The table below lists the density of states near the Fermi level and work function of 6 films that contain platinum, all calculated with PBE in CP2K. The geometry of each crystal comes from an earlier relaxation with PBEsol.

```
crystal          crystal structure    film  DOS within 0.2 eV of the Fermi level (states/eV per atom)  work function (eV)
Ga2Pt(110)            antifluorite   8.4 Å                                                       0.38                4.44
PtBi2(001)                    Pa-3  10.1 Å                                                       0.42                4.14
Al3Pt2(10-10)                P-3m1   3.6 Å                                                       0.54                4.61
PdPtSnSb(11-20)               P3m1   8.2 Å                                                       0.56                4.67
Ni3Pt(111)              Cu3Au type   4.2 Å                                                       1.60                5.19
PtIr(11-20)                   R-3m   5.5 Å                                                       1.75                5.29
```

The largest work function in the table belongs to PtIr(11-20), at 5.29 eV, and the smallest to PtBi2(001), at 4.14 eV. As a rule, though not a strict one, the crystals with a larger work function are also those with a higher density of states near the Fermi level. The tendency does not always hold. For Ga2Pt(110) the work function is 4.44 eV, for PtBi2(001) it is 4.14 eV. The density of states near the Fermi level of Ga2Pt(110) is 0.38 states/eV per atom, which is lower than the 0.42 states/eV per atom of PtBi2(001).